Bulk modulus and transverse speed of sound computed for a set of crystals of three elements

For 13 crystals of three elements, the bulk modulus and transverse speed of sound were calculated with LDA in CP2K and are given in the table.

| crystal | bulk modulus (GPa) | transverse speed of sound (km/s) |
|---|---|---|
| ZnCdTe2 (P3m1) | 48.8 | 1.79 |
| SnPb3S4 (Cmmm) | 65.3 | 2.21 |
| CuInS2 (I-42d) | 82.2 | 2.40 |
| Ca3ZnO4 (R-3m) | 139.3 | 3.73 |
| Cd2TeS (Pmn2_1) | 53.0 | 1.73 |
| Sn2TeS (R-3m) | 55.8 | 2.35 |
| Al3P2N (Imm2) | 111.5 | 4.81 |
| GeSn2C (P3m1) | 80.5 | 2.56 |
| Ca3ZnO4 (Pm-3m) | 134.8 | 4.51 |
| AlBAs2 (R3m) | 93.1 | 3.82 |
| Cd4HgTe5 (R3m) | 45.4 | 1.54 |
| Co2NiTe4 (spinel) | 106.2 | 2.35 |
| Pb2TeS (R-3m) | 56.2 | 1.98 |

The highest bulk modulus in the table belongs to Ca3ZnO4 (R-3m), at 139.3 GPa, and the lowest to Cd4HgTe5, at 45.4 GPa. As a tendency, the bulk modulus increases with the transverse speed of sound. Compared with Co2NiTe4, GeSn2C goes against the tendency. Its transverse speed of sound is higher (2.56 km/s against 2.35 km/s), but its bulk modulus is lower (80.5 GPa against 106.2 GPa). Averaged over the 3 crystals that contain cadmium, the bulk modulus is 49.1 GPa. The remaining crystals average 92.5 GPa.